Below, 11 films with (110) faces are compared by their work function and net spin moment per atom. Every entry is a calculated result, obtained with PBEsol in VASP.

| crystal | crystal structure | film | work function (eV) | net moment per atom (μB) |
|---|---|---|---|---|
| EuO(110) | rock salt | 5.3 Å | 2.32 | 3.5 |
| TiCrN2(110) | P4/mmm | 4.2 Å | 3.36 | 0.5 |
| TiAu(110) | Pmma | 4.9 Å | 4.70 | 0.4 |
| MnRh(110) | CsCl type | 4.2 Å | 4.73 | 2.0 |
| Fe2NiSi(110) | F-43m | 3.9 Å | 4.86 | 1.2 |
| Al2CoIr(110) | P4/mmm | 4.1 Å | 4.87 | 0.2 |
| Fe(110) | bcc | 9.8 Å | 4.97 | 2.3 |
| Fe2CoNi(110) | Pmmm | 8.1 Å | 5.04 | 1.9 |
| Ni4AuPt(110) | – | 8 Å, Au at the surface | 5.16 | 0.5 |
| FeCo3(110) | Pmmm | 8.0 Å | 5.17 | 1.9 |
| FeCoNiPt(110) | Pmm2 | 4.2 Å | 5.21 | 1.5 |

Knowing the net spin moment per atom of a crystal in this table says little about its work function. The work function ranges from 2.32 eV for EuO(110) to 5.21 eV for FeCoNiPt(110). The 5 crystals that contain iron have a mean work function of 5.05 eV. For the others, the mean is 4.19 eV.